The following table gives calculated values for 6 point defects in crystals that contain magnesium: the outward shift of the neighbours, maximum atomic spin moment, gap between filled and empty levels and defect formation energy, obtained with r2SCAN+D3(BJ)-ATM in the unnamed code.

```
crystal      crystal structure                                             defect  mean outward shift of neighbours (Å)  max. spin moment of an atom (μB)  gap between filled and empty levels (eV)  defect formation energy (eV)
MgGa2GeN4                  I-4                       Ge vacancy, cell of 39 atoms                                  0.34                             0.622                                     0.791                           8.5
MgZnSi2N4                   Pc         Si vacancy (site 1 of 2), cell of 31 atoms                                  0.26                             0.565                                     0.470                          11.5
Mg2Zn4Te5Se               P3m1  Zn-on-Te antisite (site 5 of 5), cell of 36 atoms                                 −0.07                             0.218                                     0.000                           4.1
Sr2MgWO6                  I4/m                       Mg vacancy, cell of 39 atoms                                  0.06                             0.187                                     0.000                          10.2
Mg2ZnO3                  P-3m1                       Zn vacancy, cell of 23 atoms                                  0.08                             0.232                                     0.000                           6.1
MgSiO3                     R3c                       Si vacancy, cell of 39 atoms                                  0.21                             0.490                                     0.000                          14.2
```

The largest outward shift of the neighbours belongs to the Ge vacancy in MgGa2GeN4, at 0.34 Å. The smallest outward shift of the neighbours belongs to the Zn-on-Te antisite in Mg2Zn4Te5Se, at −0.07 Å. As a tendency, a larger outward shift of the neighbours goes with a larger maximum atomic spin moment. A few crystals may depart from it. An exception can be seen in the Mg vacancy in Sr2MgWO6 and the Zn-on-Te antisite in Mg2Zn4Te5Se. With an outward shift of the neighbours of 0.06 Å against −0.07 Å, the Mg vacancy in Sr2MgWO6 has the larger outward shift of the neighbours, and still its maximum atomic spin moment is smaller: 0.187 μB against 0.218 μB for the Zn-on-Te antisite in Mg2Zn4Te5Se. The defects are neutral, and their energies are for atoms exchanged with the pure elements.